## Band gap, ionisation energy and electron affinity for a set of films that contain strontium

The table lists the band gap, ionisation energy and electron affinity of 11 films that contain strontium, calculated with HSE06@PBE in GPAW 26.7.0. The crystal structures had been relaxed with PBE before these calculations.

| crystal | crystal structure | film | band gap (eV) | ionisation energy (eV) | electron affinity (eV) |
|---|---|---|---|---|---|
| BaSrF4(11-20) | R-3m | 6.5 Å | 7.2 | 7.97 | 0.8 |
| SrO(001) | rock salt | 7.8 Å | 3.7 | 4.85 | 1.1 |
| SrF2(311) | fluorite | 5.3 Å | 6.8 | 7.95 | 1.2 |
| BaSrCl2F2(110) | Imma | 6.5 Å | 6.3 | 7.53 | 1.3 |
| Sr2SO(11-20) | R-3m | 7.9 Å | 3.2 | 4.96 | 1.8 |
| SrHfCO(11-20) | R3m | 3.4 Å | 1.3 | 3.29 | 2.0 |
| SrMoO4(001) | I4_1/a | 6.1 Å | 5.7 | 8.32 | 2.7 |
| SrLiSbS3(001) | P2_1/c | 12.1 Å | 2.5 | 5.47 | 2.9 |
| SrSnO3(001) | Pnma | 5.8 Å | 3.5 | 6.58 | 3.1 |
| SrCd2P2(0001) | P-3m1 | 22.0 Å | 1.4 | 4.63 | 3.3 |
| SrMoGeO6(11-20) | P312 | 10.3 Å | 4.1 | 8.42 | 4.3 |

The largest band gap in the table is that of BaSrF4(11-20), 7.2 eV, and the smallest is that of SrHfCO(11-20), 1.3 eV. Crystals with a larger band gap mostly also have a higher ionisation energy.

SrF2(311) has a larger band gap than SrMoGeO6(11-20) (6.8 eV against 4.1 eV), but its ionisation energy is lower (7.95 eV against 8.42 eV). SrO(001) and SrLiSbS3(001) form another exception. Although SrO(001) has a larger band gap than SrLiSbS3(001) (3.7 eV and 2.5 eV), the ionisation energy of SrO(001) (4.85 eV) is lower than that of SrLiSbS3(001) (5.47 eV). Averaged over the 3 crystals that contain fluorine, the band gap is 6.8 eV, compared with 3.2 eV for the remaining crystals.